Films that contain rubidium: band gap and surface energy

Listed here are 6 films that contain rubidium together with their band gap and surface energy, each obtained from an LDA calculation in Quantum ESPRESSO.

```
crystal        crystal structure    film  band gap (eV)  surface energy (J/m²)
RbC8(10-10)               P6/mmm   4.3 Å          0.000                  2.486
RbLiO(11-20)            P6_3/mmc   6.8 Å          1.160                  0.625
RbScO2(11-20)               R-3m   6.4 Å          2.736                  0.983
RbKCl2(110)               P4/mmm   9.4 Å          4.818                  0.168
RbF(001)               rock salt  10.9 Å          5.119                  0.234
RbLaF4(11-20)               R-3m   6.2 Å          5.722                  0.540
```

The surface energy and the band gap tend to move in opposite directions: a higher surface energy usually comes with a smaller band gap. RbLaF4(11-20) goes against this trend. Its surface energy is higher than that of RbKCl2(110), 0.540 J/m² against 0.168 J/m². Yet its band gap is larger, 5.722 eV against 4.818 eV.